We calculated formation energy, density of states near the Fermi level and maximum atomic spin moment for 8 crystals of three elements with LDA in CP2K, and the results are collected in the table below. Keep in mind that the mean atomic mass is taken from the formula rather than calculated.

```
crystal       structure  formation energy (eV/atom)  DOS within 0.2 eV of the Fermi level (states/eV per atom)  mean atomic mass (u)  max. spin moment of an atom (μB)
MnZnTe2            Pnnm                     −0.0083                                                        0.6                    94                              3.59
Fe4Te3S            Amm2                     −0.0959                                                        0.9                    80                              2.13
FeNiSb     half-Heusler                      0.1168                                                        1.8                    79                              3.04
Fe2Co3Ni3         P-4m2                     −0.0275                                                        0.7                    58                              2.78
Fe5Co2Ni3          P2/m                      0.0049                                                        0.9                    57                              2.62
Al2CoAg          P4/mmm                     −0.3680                                                        0.4                    55                              0.51
Al2CoCu          P4/mmm                     −0.4466                                                        0.5                    44                              0.00
Fe3CoB2            Fmm2                     −0.3571                                                        0.7                    41                              1.87
```

In most cases a larger maximum atomic spin moment goes along with a higher formation energy. The trend breaks for MnZnTe2 and FeNiSb. With 3.59 μB against 3.04 μB, the maximum atomic spin moment of MnZnTe2 is larger, while its formation energy of −0.0083 eV/atom is lower than the 0.1168 eV/atom of FeNiSb. The maximum atomic spin moment is largest for MnZnTe2, at 3.59 μB, and smallest for Al2CoCu, at 0.00 μB.